Computed defect formation energy and gap between filled and empty levels for a set of point defects in crystals that contain oxygen

Values of defect formation energy and gap between filled and empty levels are given for 11 point defects in crystals that contain oxygen. They were obtained from PBE calculations run in ABINIT.

| crystal | crystal structure | defect | defect formation energy (eV) | gap between filled and empty levels (eV) |
|---|---|---|---|---|
| SnSiO4 | I4_1/amd | Sn vacancy, cell of 35 atoms | 10.89 | 0.00 |
| GeSnO4 | I4_1md | O vacancy (next to 1 Ge and 2 Sn), cell of 35 atoms | 3.61 | 1.10 |
| ScAlMgO4 | R3m | Mg interstitial, +0.5% biaxial strain in the (0001) plane, cell of 29 atoms | 4.56 | 0.24 |
| YGa2BiO6 | R3 | Ga vacancy (site 1 of 2), cell of 29 atoms | 5.79 | 0.04 |
| ZrTiPb2O6 | Amm2 | O vacancy (next to 2 Ti), cell of 29 atoms | 4.39 | 0.79 |
| MgZn3Cd2O6 | P3m1 | Mg-on-Zn antisite (site 2 of 3), cell of 36 atoms | −2.38 | 0.42 |
| CsLiSO4 | P6_3 | O vacancy (5-fold site), cell of 27 atoms | 3.06 | 3.83 |
| ZrO2 | P2_1/c | Zr interstitial, cell of 25 atoms | 4.20 | 0.63 |
| SiGe2SnO8 | Cmm2 | Sn-on-Ge antisite (site 1 of 2), cell of 24 atoms | 0.57 | 1.67 |
| MgZnSn2O6 | R3 | Mg-on-Zn antisite, cell of 40 atoms | −2.82 | 1.98 |
| Li2TaNbO6 | R3 | Ta vacancy, cell of 39 atoms | 17.41 | 0.00 |

A higher defect formation energy mostly goes with a smaller gap between filled and empty levels in these crystals. Counter to this, the O vacancy in GeSnO4 combines a higher defect formation energy than the Mg-on-Zn antisite in MgZn3Cd2O6 (3.61 eV against −2.38 eV) with a larger gap between filled and empty levels (1.10 eV against 0.42 eV). The 3 crystals that contain magnesium have a mean defect formation energy of −0.21 eV, the remaining ones 6.24 eV. All defects are taken as neutral, and their energies are for atoms exchanged with the pure elements.